The table below lists the effective electron mass and band gap of 9 crystals of three elements, all calculated with PBE in VASP 6.6.1. The band gaps obtained with PBE are, as a rule, smaller than those found by measurement.

```
crystal   structure  electron mass (mₑ)  band gap (eV)
CuCrO2         R-3m               0.742            1.1
ZrGeO4       Pmn2_1               0.379            1.8
Cd2SnF6        Cmcm               1.506            2.2
Rb2SnCl6     P4/mnc               0.592            2.6
Sr4SeS3       Pm-3m               0.413            2.4
Ti3N2O3          Cm               0.882            1.6
RbYS2          R-3m               0.575            2.3
Na5AgF6        P2/m               0.697            2.5
ZrHfO4         R-3m               0.913            3.4
```

Among the entries, Cd2SnF6 has the largest effective electron mass at 1.506 mₑ, while ZrGeO4 has the smallest, at 0.379 mₑ. No consistent pattern links the effective electron mass to the band gap among the crystals listed.